## Computed density, band gap and volume per atom of crystals with the zinc-blende structure that contain sulfur

For 7 crystals with the zinc-blende structure that contain sulfur, I calculated the density, band gap and volume per atom with rev-vdW-DF2 in VASP, and the results are in the table below. Only the mean atomic mass is not a result of the calculations, since it follows from the formula.

| crystal | density (g/cm³) | band gap (eV) | mean atomic mass (u) | volume per atom (Å³) |
|---|---|---|---|---|
| HS | 2.6 | 0.00 | 16.53 | 10.6 |
| GeS | 3.1 | 0.00 | 52.34 | 27.8 |
| BeS | 2.4 | 3.11 | 20.54 | 14.4 |
| CuS | 4.6 | 0.00 | 47.80 | 17.4 |
| PbS | 5.5 | 0.67 | 119.63 | 35.9 |
| AsS | 3.4 | 0.00 | 53.49 | 26.1 |
| ZnS | 4.1 | 1.99 | 48.72 | 19.8 |

The largest volume per atom belongs to PbS (35.9 Å³), while HS has the smallest (10.6 Å³). There is a tendency for a higher mean atomic mass to come with a larger volume per atom. AsS doesn't follow this. Its mean atomic mass is higher than that of GeS (53.49 u against 52.34 u), yet its volume per atom, 26.1 Å³, is smaller than the 27.8 Å³ of GeS.